### Overview of the calculated change in volume per atom, substitution energy and distance to the site's neighbours of point defects in crystals that contain tantalum

The table reports change in volume per atom, substitution energy and distance to the site's neighbours for 10 point defects in crystals that contain tantalum. These values were not measured but calculated, with PBEsol in the unnamed plane-wave code.

```json
[
  {"crystal": "TaPd3", "crystal structure": "I4/mmm", "defect": "Ti-doped, cell of 36 atoms", "change in volume (%)": -0.28, "substitution energy (eV)": -0.594, "mean distance to neighbours (Å)": 2.76},
  {"crystal": "TaAlCo2", "crystal structure": "Heusler", "defect": "Hg-doped, cell of 32 atoms", "change in volume (%)": 1.06, "substitution energy (eV)": 1.880, "mean distance to neighbours (Å)": 2.65},
  {"crystal": "Ta3Au", "crystal structure": "Pm-3n", "defect": "Nb-doped, cell of 32 atoms", "change in volume (%)": -0.02, "substitution energy (eV)": -0.104, "mean distance to neighbours (Å)": 3.01},
  {"crystal": "TaAs", "crystal structure": "I4_1md", "defect": "W-doped, cell of 36 atoms", "change in volume (%)": -0.47, "substitution energy (eV)": 1.287, "mean distance to neighbours (Å)": 2.58},
  {"crystal": "Ta2NbC3", "crystal structure": "Immm", "defect": "B-doped, cell of 30 atoms", "change in volume (%)": 0.54, "substitution energy (eV)": 0.093, "mean distance to neighbours (Å)": 2.24},
  {"crystal": "TaNbWSi6", "crystal structure": "P2", "defect": "Ge-doped, cell of 36 atoms", "change in volume (%)": 0.47, "substitution energy (eV)": 0.554, "mean distance to neighbours (Å)": 2.83},
  {"crystal": "Ta2V3Mn", "crystal structure": "R-3m", "defect": "Fe-doped, cell of 24 atoms", "change in volume (%)": -1.09, "substitution energy (eV)": -0.058, "mean distance to neighbours (Å)": 2.44},
  {"crystal": "Sr2TaGaO6", "crystal structure": "I4/m", "defect": "F-doped, cell of 30 atoms", "change in volume (%)": 1.00, "substitution energy (eV)": 1.557, "mean distance to neighbours (Å)": 2.16},
  {"crystal": "TaW2C", "crystal structure": "R-3m", "defect": "In-doped, cell of 28 atoms", "change in volume (%)": 0.11, "substitution energy (eV)": 0.324, "mean distance to neighbours (Å)": 2.97},
  {"crystal": "MgTa2O6", "crystal structure": "Pmn2_1", "defect": "N-doped, cell of 36 atoms", "change in volume (%)": 0.64, "substitution energy (eV)": 5.252, "mean distance to neighbours (Å)": 2.00}
]
```

The highest substitution energy in the table is found for N-doped MgTa2O6 (5.252 eV), and the lowest substitution energy for Ti-doped TaPd3 (-0.594 eV). Crystals with a higher substitution energy tend to have a larger change in volume per atom as well. The tendency does not hold for W-doped TaAs and B-doped Ta2NbC3. With a substitution energy of 1.287 eV, W-doped TaAs exceeds B-doped Ta2NbC3 (0.093 eV), but its change in volume per atom, -0.47 %, is smaller than that of B-doped Ta2NbC3, 0.54 %. Fe-doped Ta2V3Mn and Ti-doped TaPd3 likewise run counter to the trend, since for Fe-doped Ta2V3Mn a higher substitution energy (-0.058 eV versus -0.594 eV) is accompanied by a smaller change in volume per atom (-1.09 % versus -0.28 %).

Only neutral defects are considered, with energies referred to the pure elements as the source and sink of atoms.